The table lists the work function, surface energy and net spin moment per atom of 8 films that contain iron, calculated with PBEsol in VASP 6.6.1.

| crystal | crystal structure | film | work function (eV) | surface energy (J/m²) | net moment per atom (μB) |
|---|---|---|---|---|---|
| Fe2Co(010) | Fmmm | 7.9 Å | 4.986 | 2.714 | 2.32 |
| FeCo2(001) | Cmcm | 6.1 Å | 5.108 | 2.417 | 1.96 |
| Fe2Co3Ni(110) | Pmm2 | 4.0 Å | 4.969 | 2.418 | 1.87 |
| Fe3Ge(111) | Cu3Au type | 6.2 Å | 4.830 | 1.860 | 1.66 |
| FePd3(111) | Cu3Au type | 11.0 Å | 5.130 | 1.787 | 1.06 |
| RbFe2As2(101) | I4/mmm | 3.6 Å | 4.230 | 0.967 | 0.85 |
| BaFe2Se3(001) | Pnma | 8.9 Å | 3.883 | 0.550 | 0.58 |
| CeFeSi(100) | P4/nmm | 10.0 Å | 3.243 | 1.582 | 0.00 |

- The table shows a tendency for the surface energy to increase with the net spin moment per atom.
- FeCo2(001) and Fe2Co3Ni(110) go against this tendency: FeCo2(001) has the larger net spin moment per atom (1.96 μB against 1.87 μB), yet its surface energy is lower (2.417 J/m² against 2.418 J/m²).
- The 3 crystals that contain cobalt have a mean net spin moment per atom of 2.05 μB, the others one of 0.83 μB.
- CeFeSi(100) shows the smallest net spin moment per atom, 0.00 μB, and Fe2Co(010) the largest, 2.32 μB.